Using SevenNet with SevenNet-0+D3(BJ), I calculated the formation energy, density and mean nearest-neighbour distance of 15 crystals that contain tin, and these are the values. Unlike the other columns, the mean atomic mass follows directly from the formula.

```
crystal,formation energy (eV/atom),density (g/cm³),mean nearest-neighbour distance (Å),mean atomic mass (u)
CuSnH12N2O6 (P-1),-0.93,3.144,1.1063,14.47
Ti2SiSnO8 (I-4m2),-2.44,4.686,1.8187,30.88
Hf2SiSnO8 (I-4m2),-2.86,7.287,1.8451,52.65
GeSnO4 (I4_1/a),-1.69,6.644,1.8513,42.56
Mg4SiGe2SnN8 (P1),-0.81,4.336,1.8920,31.33
Li2SnO3 (Cmc2_1),-1.89,4.166,1.9492,30.10
Hf2TiSnO8 (Immm),-3.01,7.497,2.0200,54.30
MgSnO2 (I4mm),-1.84,4.253,2.0591,43.75
Ca2SnPbO6 (C2/m),-2.10,6.193,2.1351,50.21
HfSnPb2O6 (C2/m),-2.12,9.716,2.1799,80.76
Sr2ZrSnO6 (Fm-3m),-2.86,5.673,2.2274,48.12
BaSrZrSnO6 (P4/nmm),-2.87,6.118,2.2362,53.09
Ca2SnPbF8 (P4mm),-2.99,5.031,2.2631,46.50
PtSnSe2S2 (C2/m),-0.39,6.749,2.4831,89.31
CsSnI2Br (Imma),-1.32,4.398,3.2384,117.06
```

Broadly, the mean nearest-neighbour distance rises with the mean atomic mass across the table, though not in every case. Compared with Ca2SnPbF8, Hf2TiSnO8 has a higher mean atomic mass (54.30 u against 46.50 u) and still a mean nearest-neighbour distance that is smaller (2.0200 Å against 2.2631 Å). I find a further exception in MgSnO2 and Hf2SiSnO8. For MgSnO2 I get a mean atomic mass of 43.75 u and a mean nearest-neighbour distance of 2.0591 Å, whereas Hf2SiSnO8, with the higher mean atomic mass of 52.65 u, has a mean nearest-neighbour distance of 1.8451 Å, which is smaller.